Here we collect 8 crystals that contain lanthanum. For each, the band gap, density and effective electron mass were calculated with PBEsol, using CP2K.

\begin{tabular}{lrrrr}
\hline
crystal & structure & band gap (eV) & density (g/cm³) & electron mass (mₑ) \\
\hline
LaAlO3 & R-3c & 3.9 & 6.480 & 0.640 \\
La5LuO9 & P3m1 & 3.6 & 7.167 & 1.102 \\
LaAlO3 & Imma & 3.6 & 6.482 & 0.515 \\
LaTlSe2 & R-3m & 1.2 & 6.632 & 0.724 \\
LaTi2CuO6 & P4/mmm & 0.9 & 5.697 & 0.570 \\
RbLaSn2O6 & P4/mmm & 0.8 & 6.593 & 0.157 \\
LaHf2CuO6 & P4/mmm & 0.7 & 8.281 & 0.405 \\
LaLuSe3 & C2/m & 0.5 & 6.636 & 0.342 \\
\hline
\end{tabular}

The band gap ranges from 0.5 eV for LaLuSe3 up to 3.9 eV for LaAlO3 (R-3c). Crystals with a larger effective electron mass mostly have a larger band gap as well, although this is a tendency rather than a strict rule. An exception appears with La5LuO9 and LaAlO3 (R-3c). The band gap of La5LuO9 is smaller (3.6 eV, against 3.9 eV for LaAlO3 (R-3c)), even though La5LuO9 has the larger effective electron mass (1.102 mₑ, against 0.640 mₑ).

The band gaps given here come from PBEsol, which usually yields smaller values than measurement.